Table of density of states near the Fermi level and formation energy for crystals that contain titanium

Density of states near the Fermi level and formation energy, calculated with PBEsol in GPAW, for 13 crystals that contain titanium. Values are below. Not computed: mean atomic mass. It is fixed by the formula.

```
crystal     structure  DOS within 0.2 eV of the Fermi level (states/eV per atom)  formation energy (eV/atom)  mean atomic mass (u)
HfTiSi2Ge2       F222                                                      0.338                       −0.55                  71.3
TiTaW2Mo4      P4/mmm                                                      0.573                       −0.14                 122.5
TiNbCo6        P4/mmm                                                      1.091                       −0.25                  61.8
Ti3Sb           Pm-3n                                                      1.646                       −0.44                  66.3
HfTiMo2          P2/m                                                      1.098                        0.01                 104.6
Ti4CN2         I4/mmm                                                      0.592                       −1.43                  33.1
Ti2AlSi3         Amm2                                                      0.356                       −0.63                  34.5
Ti2Mo2CN         Imm2                                                      0.741                       −0.67                  52.3
TiTa3C4          Pmmm                                                      0.334                       −0.77                  79.8
Ti3Pd5         P4/mmm                                                      0.668                       −0.63                  84.5
TiO         rock salt                                                      0.596                       −2.43                  31.9
TiNbSiC           R3m                                                      0.585                       −0.66                  45.2
Ti2MoSi6         C222                                                      0.291                       −0.65                  40.0
```

For formation energy, HfTiMo2 is at the top with 0.01 eV/atom and TiO at the bottom with −2.43 eV/atom. Most crystals here follow one pattern. The higher the mean atomic mass, the higher the formation energy. A few break it. One case that does not fit: TiTa3C4 against Ti2AlSi3. The mean atomic mass of TiTa3C4 is higher (79.8 u against 34.5 u). Its formation energy is lower (−0.77 eV/atom against −0.63 eV/atom). Ti3Pd5 also goes against the trend when compared with TiNbCo6. Its mean atomic mass is higher (84.5 u vs. 61.8 u). Yet its formation energy is lower (−0.63 eV/atom vs. −0.25 eV/atom).